The longitudinal speed of sound, Poisson's ratio, transverse speed of sound and minimum optical phonon frequency of 12 crystals that contain gallium are given below. Each value is a calculated result. The calculations used PET-OMat-S in UPET.

```
crystal     structure  longitudinal speed of sound (km/s)  Poisson's ratio  transverse speed of sound (km/s)  min. optical phonon at Γ (cm⁻¹)
AlGa5As5N          Pm                                4.98             0.25                               2.9                             50.3
Ga4FeIr3        Im-3m                                4.81             0.32                               2.5                             92.9
Ga2In2Te5S         Cm                                2.64             0.22                               1.6                             24.0
Ga2AsP           P3m1                                5.18             0.24                               3.0                             60.5
Ga3Ge2         P4/mbm                                3.56             0.35                               1.7                             39.9
YSc3GaN5          R3m                                7.69             0.29                               4.2                             63.6
Ga6AsP5          C222                                5.68             0.23                               3.4                             85.8
Al2GaInSb4      P-4m2                                3.99             0.26                               2.3                             41.3
GaInAs2           R3m                                4.14             0.27                               2.3                             42.0
TiGa2Ag         P-6m2                                4.74             0.27                               2.7                             78.2
Sc2Al3GaN6       C2/m                                9.56             0.22                               5.7                            156.9
Sc3AlGa2N6         Cm                                6.94             0.31                               3.6                            114.1
```

Of all crystals here, Sc2Al3GaN6 has the highest minimum optical phonon frequency. Its value is 156.9 cm⁻¹. The lowest minimum optical phonon frequency is that of Ga2In2Te5S, at 24.0 cm⁻¹. The minimum optical phonon frequency mostly grows with the longitudinal speed of sound. A few crystals may break this pattern. An exception: YSc3GaN5 has a longitudinal speed of sound of 7.69 km/s, above the 4.81 km/s of Ga4FeIr3. Its minimum optical phonon frequency, 63.6 cm⁻¹, is lower than the 92.9 cm⁻¹ of Ga4FeIr3. The mean minimum optical phonon frequency is 111.5 cm⁻¹ for the 3 crystals that contain scandium. It is 57.2 cm⁻¹ for the others. Some of these crystals exist only on paper. Whether all of them can be made is not shown by such calculations.